Crystals of space group P-6m2 that contain iridium and their calculated volume per atom, elastic constant C13 and elastic constant C11

The entries in the table are the volume per atom, elastic constant C13 and elastic constant C11 of 11 crystals of space group P-6m2 that contain iridium, computed with PET-OMat-S in UPET. No calculation enters the mean atomic mass. It follows from the formula of each crystal.

```
crystal     volume per atom (Å³)  C13 (GPa)  C11 (GPa)  mean atomic mass (u)
Ag4Pt3Ir                    16.3      97.89      303.1                   151
Ag4PtIr3                    16.0     105.54      338.5                   150
Ir3Ru3W2                    14.5     180.73      552.7                   156
NiPd2IrGe2                  14.5     128.21      272.9                   102
PdIr4Si                     14.5     151.90      344.9                   151
Ir4SiGe                     14.4     164.40      289.8                   145
Al5Co3Ir2                   14.1      64.25      246.2                    70
VCo2Ir2Ge                   13.4     129.98      247.9                   104
Cu6PtIr                     12.7     115.09      261.6                    96
Cu6RhIr                     12.6     113.86      240.3                    85
Co7Ir                       11.5      92.83      343.8                    76
```

The elastic constant C11 ranges from 240.3 GPa for Cu6RhIr to 552.7 GPa for Ir3Ru3W2. The elastic constant C11 and the mean atomic mass go roughly hand in hand: a higher elastic constant C11 usually comes with a higher mean atomic mass. Co7Ir and VCo2Ir2Ge go against this trend. Co7Ir has the higher elastic constant C11 of the two (343.8 GPa against 247.9 GPa), yet its mean atomic mass, 76 u, is lower than that of VCo2Ir2Ge, 104 u. With 344.9 GPa and 343.8 GPa, PdIr4Si and Co7Ir are close in elastic constant C11, yet their mean atomic mass is 151 u and 76 u respectively.